Here are calculated values for 7 crystals of space group C2/m that contain chlorine, covering volume per atom and effective electron mass, obtained with r2SCAN using VASP 6.6.1.

| crystal | volume per atom (Å³) | electron mass (mₑ) |
|---|---|---|
| Rb12IBr10Cl | 35.519 | 0.332 |
| Rb6Br5Cl | 34.417 | 0.338 |
| K2BrCl | 33.526 | 0.416 |
| K5Br2Cl3 | 33.028 | 0.421 |
| Cs3Mg3Br7Cl2 | 31.711 | 0.394 |
| RbAuCl3 | 29.663 | 0.347 |
| Ti4Pb2Cl2O9 | 14.979 | 3.870 |

On the whole, a larger effective electron mass goes along with a smaller volume per atom in this set. One pair that goes against the trend is K2BrCl and RbAuCl3. The effective electron mass is 0.416 mₑ for K2BrCl and 0.347 mₑ for RbAuCl3, while the volume per atom is 33.526 Å³ and 29.663 Å³, so the volume per atom of K2BrCl is larger despite its larger effective electron mass. Of all the entries, Rb12IBr10Cl shows the largest volume per atom (35.519 Å³) and Ti4Pb2Cl2O9 the smallest (14.979 Å³).